Calculated band gap and lattice parameter a of crystals of space group P-4m2 that contain phosphorus

The table below lists the band gap and lattice parameter a of 8 crystals of space group P-4m2 that contain phosphorus, all calculated with LDA in Quantum ESPRESSO 7.5.

```
crystal   band gap (eV)  a (Å)
InBP2              0.00   3.53
In2PN              0.00   3.80
RbGaCuP2           0.00   3.77
InB3P4             0.00   3.33
B2SbP              0.55   3.41
GaInP2             0.93   3.95
Ga3InP4            1.31   3.88
Al3InP4            1.39   3.91
```

Of the crystals listed, GaInP2 has the largest lattice parameter a (3.95 Å), while the smallest lattice parameter a belongs to InB3P4 (3.33 Å). Sorting the crystals by lattice parameter a reveals a general tendency for the band gap to be larger where the lattice parameter a is larger. Comparing In2PN with B2SbP shows a departure from the tendency: In2PN has the larger lattice parameter a (3.80 Å versus 3.41 Å) but the smaller band gap (0.00 eV versus 0.55 eV). For the 3 crystals that contain boron, the lattice parameter a averages 3.42 Å. The remaining entries average 3.86 Å.

Band gaps calculated with LDA are usually smaller than the measured ones.